We calculate the density, mean nearest-neighbour distance, effective electron mass and band gap of 6 crystals of four elements with PBE, using Quantum ESPRESSO 7.5, and collect the results in the table below. Volumes from PBE tend to come out a little too large, which makes the densities a little too low.

| crystal | structure | density (g/cm³) | mean nearest-neighbour distance (Å) | electron mass (mₑ) | band gap (eV) |
|---|---|---|---|---|---|
| GaInHgTe4 | I-4 | 5.939 | 2.73 | 0.076 | 0.6 |
| Si2GeSnO8 | Pmmm | 5.425 | 1.84 | 0.295 | 1.9 |
| TiSnPb2O6 | Pm | 8.166 | 2.06 | 0.600 | 1.9 |
| Li8SiGeO8 | Amm2 | 2.758 | 1.82 | 0.657 | 4.5 |
| BaCaHf2O6 | I-42m | 7.454 | 2.21 | 0.951 | 4.2 |
| BaMgC2O6 | R-3m | 3.700 | 1.54 | 0.966 | 4.1 |

You can see a tendency for the band gap to be larger where the effective electron mass is larger. BaMgC2O6 does not fit this tendency: its effective electron mass is larger than that of Li8SiGeO8 (0.966 mₑ against 0.657 mₑ), yet its band gap is smaller, 4.1 eV against 4.5 eV.